Calculated maximum zone-centre phonon frequency without LO shift, minimum optical phonon frequency and density of crystals that contain palladium

We calculated the maximum zone-centre phonon frequency without LO shift, minimum optical phonon frequency and density of 8 crystals that contain palladium. The method was PET-OMAD-S, and the program was UPET 0.3.1. The calculations do not give the mean atomic mass. We obtain it from the formula.

| crystal | max. phonon at Γ, no LO shift (cm⁻¹) | min. optical phonon at Γ (cm⁻¹) | density (g/cm³) | mean atomic mass (u) |
|---|---|---|---|---|
| HfPd2 (I4/mmm) | 187.55 | 130.75 | 13.138 | 130.4 |
| PdPtSbP (P3m1) | 212.19 | 54.70 | 10.445 | 113.6 |
| CuPd3Sn2 (Immm) | 196.03 | 48.76 | 10.345 | 103.4 |
| Ag3PdSn4 (P2/m) | 204.36 | 29.24 | 8.646 | 113.1 |
| Cd3Pd3P2 (Pm) | 363.92 | 57.63 | 8.633 | 89.8 |
| AlPd (P2_13) | 333.50 | 127.01 | 7.776 | 66.7 |
| Al2CdPd (Heusler) | 214.50 | 42.38 | 7.022 | 68.2 |
| Al4AuPd (R-3m) | 281.50 | 76.33 | 6.498 | 68.6 |

The density is highest for HfPd2 (13.138 g/cm³) and lowest for Al4AuPd (6.498 g/cm³). Crystals with a higher mean atomic mass mostly have a higher density as well. There are exceptions.

Compare Al4AuPd and AlPd: mean atomic mass 68.6 u and 66.7 u, density 6.498 g/cm³ and 7.776 g/cm³. Here the crystal with the higher mean atomic mass has the lower density, against the trend. Al4AuPd is less dense than AlPd because its atoms take up more room. The volume per atom is 17.52 Å³ for Al4AuPd and 14.24 Å³ for AlPd. This is enough to outweigh the heavier atoms of Al4AuPd, since density is mass per atom over volume per atom. Of the crystals here, 3 contain aluminium. For them the mean density is 7.099 g/cm³, against 10.241 g/cm³ for the others.